The surface energy, density of states near the Fermi level and work function given here for 18 films with (110) faces are results of PBE calculations carried out with GPAW.

```
crystal         crystal structure    film  surface energy (J/m²)  DOS within 0.2 eV of the Fermi level (states/eV per atom)  work function (eV)
AgSe(110)             zinc blende  19.0 Å                    0.2                                                       0.93               5.761
MgHg2(110)                 I4/mmm   8.3 Å                    0.3                                                       0.43               4.022
YInAg(110)                   I4mm   7.4 Å                    0.7                                                       0.69               3.461
Mg2ZnPd(110)              Heusler  11.4 Å                    0.9                                                       0.40               3.974
HfTi3N4(110)               P4/mmm   6.5 Å                    1.2                                                       0.38               2.636
HfNbCN(110)                P4/mmm   9.0 Å                    1.5                                                       0.48               3.014
TiTaC2(110)                P4/mmm  11.0 Å                    1.6                                                       0.33               3.678
CoAu(110)                  P4/mmm   5.9 Å                    1.8                                                       1.57               4.307
ScRu(110)               CsCl type  11.3 Å                    1.8                                                       0.87               4.039
WMoSi2Ge2(110)               P4mm   4.6 Å                    1.8                                                       0.80               4.539
FeRh(110)               CsCl type  17.0 Å                    1.9                                                       0.93               4.759
MoSiGe(110)                  I4mm   6.9 Å                    1.9                                                       0.74               4.215
Pt(110)                       fcc  12.6 Å                    1.9                                                       1.91               5.320
VNiPd(110)                   Imm2   6.5 Å                    1.9                                                       1.02               4.857
ZrN(110)                rock salt   6.5 Å                    2.6                                                       0.50               2.989
ZrC(110)                rock salt   5.0 Å                    3.3                                                       0.54               3.451
HfC(110)                rock salt   6.6 Å                    3.5                                                       0.26               3.299
W4Mo(110)                    C2/m   8.5 Å                    3.5                                                       0.79               4.404
```

A density of states near the Fermi level of 1.91 states/eV per atom is calculated for Pt(110), the highest value in the table. The lowest, 0.26 states/eV per atom, belongs to HfC(110). Crystals with a higher density of states near the Fermi level tend to have a larger work function as well. ZrN(110) does not follow this tendency. Compared with TiTaC2(110), it has the higher density of states near the Fermi level (0.50 states/eV per atom against 0.33 states/eV per atom), but the smaller work function (2.989 eV against 3.678 eV). The 3 crystals that contain hafnium have a mean density of states near the Fermi level of 0.37 states/eV per atom, the others one of 0.83 states/eV per atom.